### The defect formation energy, outward shift of the neighbours and maximum shift of a host atom of point defects in crystals that contain gallium

The defect formation energy, outward shift of the neighbours and maximum shift of a host atom of 7 point defects in crystals that contain gallium are listed below. They were computed with UPET, using PET-OMat-S.

```json
[
  {"crystal": "AlGaO3", "crystal structure": "R32", "defect": "Ga vacancy, cell of 39 atoms", "defect formation energy (eV)": 8.30, "mean outward shift of neighbours (Å)": 0.153, "max. shift of a host atom (Å)": 0.360},
  {"crystal": "Ga2In4SbAs5", "crystal structure": "P3m1", "defect": "Sb-on-Ga antisite (next to 4 As), cell of 36 atoms", "defect formation energy (eV)": 1.21, "mean outward shift of neighbours (Å)": 0.211, "max. shift of a host atom (Å)": 0.268},
  {"crystal": "Al2GaInN4", "crystal structure": "I-4", "defect": "In-on-Ga antisite, cell of 40 atoms", "defect formation energy (eV)": 1.20, "mean outward shift of neighbours (Å)": 0.156, "max. shift of a host atom (Å)": 0.158},
  {"crystal": "Al3Ga3SbAs5", "crystal structure": "P3m1", "defect": "As-on-Sb antisite, cell of 48 atoms", "defect formation energy (eV)": -0.57, "mean outward shift of neighbours (Å)": -0.122, "max. shift of a host atom (Å)": 0.143},
  {"crystal": "GaInSbAs", "crystal structure": "P3m1", "defect": "In-on-Ga antisite, cell of 36 atoms", "defect formation energy (eV)": 0.19, "mean outward shift of neighbours (Å)": 0.129, "max. shift of a host atom (Å)": 0.132},
  {"crystal": "GaAlP2", "crystal structure": "P-4m2", "defect": "Al vacancy, cell of 31 atoms", "defect formation energy (eV)": 4.99, "mean outward shift of neighbours (Å)": -0.092, "max. shift of a host atom (Å)": 0.092},
  {"crystal": "Al2GaIn3N6", "crystal structure": "P3m1", "defect": "Ga-on-Al antisite (site 2 of 2), cell of 36 atoms", "defect formation energy (eV)": 1.65, "mean outward shift of neighbours (Å)": 0.064, "max. shift of a host atom (Å)": 0.068}
]
```

The defect formation energy of the Ga vacancy in AlGaO3 is 8.30 eV, the highest in the table. The defect formation energy of the As-on-Sb antisite in Al3Ga3SbAs5 is -0.57 eV, the lowest. Knowing the defect formation energy of a crystal here says little about its outward shift of the neighbours.

All defects here carry no charge. The energies refer to exchange of atoms with the pure elements.